# Crystals that contain niobium compared by maximum zone-centre phonon frequency without LO shift, minimum optical phonon frequency and density

For this exercise we calculated the maximum zone-centre phonon frequency without LO shift, minimum optical phonon frequency and density of 9 crystals that contain niobium with SevenNet-0, using SevenNet 0.13.0, and collected the results in the table.

\begin{tabular}{lrrrr}
\hline
crystal & structure & max. phonon at Γ, no LO shift (cm⁻¹) & min. optical phonon at Γ (cm⁻¹) & density (g/cm³) \\
\hline
Na3NbO8 & I-42m & 852.35 & -55.5 & 2.982 \\
K3TaNb2O9 & P4/mmm & 778.99 & -192.2 & 5.239 \\
BaScNbSnO6 & R3m & 745.51 & 38.5 & 5.606 \\
HfNbC2 & R-3m & 639.83 & 118.0 & 10.268 \\
TiNb3O8 & Cmmm & 622.89 & 79.9 & 5.287 \\
Nb4CN3 & Cmmm & 570.51 & -134.8 & 7.901 \\
Hf2Ti2NbN5 & Imm2 & 525.87 & -59.1 & 9.449 \\
Ti3Nb3Bi2 & R32 & 185.81 & 65.8 & 9.118 \\
TiNbRu2 & Heusler & 166.23 & 55.2 & 9.222 \\
\hline
\end{tabular}

No crystal in the table exceeds HfNbC2 in density (10.268 g/cm³), and none falls below Na3NbO8 (2.982 g/cm³). Crystals with a higher density mostly have a lower maximum zone-centre phonon frequency without LO shift, although this is a tendency rather than a strict rule. A counterexample is found in HfNbC2 and Ti3Nb3Bi2: 10.268 g/cm³ against 9.118 g/cm³ in density, so HfNbC2 has the higher density, but 639.83 cm⁻¹ against 185.81 cm⁻¹ in maximum zone-centre phonon frequency without LO shift, so its maximum zone-centre phonon frequency without LO shift is higher. In the table of phonon frequencies, a negative value stands for an imaginary frequency. Whenever one appears, the structure is not stable in this form.